### Ionisation energy, minimum direct gap and surface energy for a set of films that contain strontium

The following values of ionisation energy, minimum direct gap and surface energy were computed for 14 films that contain strontium. All calculations were performed with PBE in GPAW 26.7.0.

```
crystal          crystal structure    film  ionisation energy (eV)  minimum direct gap (eV)  surface energy (J/m²)
SrAgSeF(100)                P4/nmm   6.3 Å                   3.639                    0.556                  0.622
SrF2(311)                 fluorite   8.8 Å                   6.517                    5.053                  0.855
SrIn2As2(11-20)           P6_3/mmc   8.6 Å                   3.620                    0.225                  0.614
SrSnSe2(11-20)                R-3m   8.8 Å                   4.090                    1.562                  0.370
Sr2H3I(11-20)                P-3m1   8.5 Å                   3.895                    2.587                  0.375
SrI2(001)                     Pnma   4.3 Å                   6.379                    3.522                  0.191
SrBiBrO2(100)                 Cmcm   5.9 Å                   6.215                    2.385                  0.644
Sr2HfTiO6(100)                I4/m   5.7 Å                   5.323                    3.517                  0.900
SrPbCl4(11-20)                R-3m  10.0 Å                   6.856                    4.138                  0.160
Sr2CuO3(010)                  Immm   8.0 Å                   3.596                    0.588                  0.873
SrMgF4(010)                 Cmc2_1  14.7 Å                   7.928                    6.301                  0.358
SrTe2(001)                    Pa-3  11.9 Å                   4.896                    1.462                  0.226
SrC2(110)                   I4/mmm  11.6 Å                   4.620                    2.072                  0.337
SrMoGeO6(11-20)               P312   5.2 Å                   7.460                    2.530                  0.416
```

On the whole, a higher ionisation energy is accompanied by a larger minimum direct gap, though some exceptions occur. The trend does not hold for SrTe2(001) and Sr2H3I(11-20): although SrTe2(001) has the higher ionisation energy of the two (4.896 eV against 3.895 eV), its minimum direct gap of 1.462 eV is smaller than the 2.587 eV of Sr2H3I(11-20). Likewise, the tendency is not followed by SrMoGeO6(11-20) and SrI2(001). For SrMoGeO6(11-20), an ionisation energy of 7.460 eV is found, against 6.379 eV for SrI2(001), while the minimum direct gap of SrMoGeO6(11-20) (2.530 eV) is smaller than that of SrI2(001) (3.522 eV). The ionisation energy ranges from 3.596 eV for Sr2CuO3(010) to 7.928 eV for SrMgF4(010).